This section treats 17 point defects in crystals that contain strontium. The table gives their change in volume per atom and distance to the site's neighbours, each computed with PBE in SIESTA.

| crystal | crystal structure | defect | change in volume (%) | mean distance to neighbours (Å) |
|---|---|---|---|---|
| SrN2 | I4/mmm | C-doped, cell of 24 atoms | 1.34 | 1.23 |
| SrZrO3 | cubic perovskite | Ta-doped, cell of 40 atoms | -1.01 | 2.02 |
| BaSrNb2O6 | P4/mmm | 16.7% N | 0.03 | 2.02 |
| KSrCO3F | Amm2 | Y-doped, +2% biaxial strain in the (11-20) plane, cell of 28 atoms | -1.34 | 2.43 |
| Sr5CdO6 | Pmmm | Pb-doped, cell of 24 atoms | 0.44 | 2.64 |
| SrTiO3 | P4/mmm | Bi-doped, +1% biaxial strain in the (001) plane, cell of 30 atoms | -0.44 | 2.77 |
| SrS | rock salt | O-doped, cell of 32 atoms | -2.25 | 2.84 |
| SrCu2Sb2 | P4/nmm | 12.5% Au | 2.09 | 2.89 |
| SrMg2Bi2 | P-3m1 | 8.33% Sn | -0.41 | 2.91 |
| SrCa2MgPb2 | Pmn2_1 | 12.5% Ga | -0.88 | 3.11 |
| SrCl2 | fluorite | 25% Se | 4.56 | 3.16 |
| SrIr2 | I4_1/amd | 12.5% La, −1% biaxial strain in the (001) plane | -0.14 | 3.21 |
| SrPd2 | cubic Laves | 25% Ba | 1.79 | 3.35 |
| Sr2Si | Pnma | 12.5% P | -0.87 | 3.42 |
| Sr4LiMg | I422 | Zn-doped, cell of 24 atoms | -2.06 | 3.54 |
| SrAg5 | P6/mmm | 25% K | 0.41 | 3.61 |
| Sr | bcc | 3.12% Cs | 1.07 | 4.12 |

Knowing the change in volume per atom of a crystal in this table tells little about its distance to the site's neighbours. The mean change in volume per atom is -1.12 % among the 3 crystals that contain magnesium and 0.41 % among the others. Among these crystals, SrCl2 with 25% Se has the largest change in volume per atom, 4.56 %, and O-doped SrS the smallest, -2.25 %.